For 14 elemental crystals, we calculated the mean nearest-neighbour distance and density of states near the Fermi level with PBE as implemented in Quantum ESPRESSO.

| crystal | structure | mean nearest-neighbour distance (Å) | DOS within 0.2 eV of the Fermi level (states/eV per atom) |
|---|---|---|---|
| Rb | P1 | 4.89 | 0.89 |
| Sr | bcc | 4.12 | 1.29 |
| Bi | bcc | 3.45 | 0.68 |
| Ta | fcc | 2.99 | 1.22 |
| Ag | C2/m | 2.91 | 0.27 |
| Ag | Cmcm | 2.83 | 0.25 |
| Al | bcc | 2.80 | 0.43 |
| Pd | P6_3/mmc | 2.79 | 2.32 |
| Ti | P6/mmm | 2.71 | 0.98 |
| Tc | bcc | 2.67 | 1.44 |
| Ru | bcc | 2.65 | 2.05 |
| Cr | fcc | 2.56 | 1.84 |
| Ge | Ia-3 | 2.48 | 0.20 |
| Co | Fd-3m | 2.43 | 1.10 |

The mean nearest-neighbour distance is largest for Rb and smallest for Co. For these crystals, knowing the density of states near the Fermi level says little about the mean nearest-neighbour distance.